**Formation energy, mean nearest-neighbour distance and band gap across crystals that contain boron**

We report formation energy, mean nearest-neighbour distance and band gap of 9 crystals that contain boron, all computed with rev-vdW-DF2 using Quantum ESPRESSO.

```json
[
  {"crystal": "BSb (P4/nmm)", "formation energy (eV/atom)": 0.9008, "mean nearest-neighbour distance (Å)": 2.207, "band gap (eV)": 0.00},
  {"crystal": "AlBPN (P-6m2)", "formation energy (eV/atom)": 1.1582, "mean nearest-neighbour distance (Å)": 2.083, "band gap (eV)": 0.00},
  {"crystal": "AlBP2 (C2/m)", "formation energy (eV/atom)": -0.0575, "mean nearest-neighbour distance (Å)": 2.004, "band gap (eV)": 0.00},
  {"crystal": "GaB3P2N2 (P-6m2)", "formation energy (eV/atom)": 0.1089, "mean nearest-neighbour distance (Å)": 1.782, "band gap (eV)": 0.70},
  {"crystal": "B3SbN4 (P-6m2)", "formation energy (eV/atom)": 1.0619, "mean nearest-neighbour distance (Å)": 1.729, "band gap (eV)": 0.00},
  {"crystal": "B2PN (Amm2)", "formation energy (eV/atom)": -0.2852, "mean nearest-neighbour distance (Å)": 1.562, "band gap (eV)": 0.28},
  {"crystal": "B6PN5 (P-6m2)", "formation energy (eV/atom)": -0.5657, "mean nearest-neighbour distance (Å)": 1.536, "band gap (eV)": 0.42},
  {"crystal": "B3PN2 (R32)", "formation energy (eV/atom)": -0.6607, "mean nearest-neighbour distance (Å)": 1.535, "band gap (eV)": 1.68},
  {"crystal": "AlB3N4 (C2/m)", "formation energy (eV/atom)": -1.0818, "mean nearest-neighbour distance (Å)": 1.485, "band gap (eV)": 2.77}
]
```

A larger band gap tends to go with a lower formation energy. An exception is GaB3P2N2: its band gap is larger than that of B2PN (0.70 eV against 0.28 eV), yet its formation energy is higher (0.1089 eV/atom against −0.2852 eV/atom).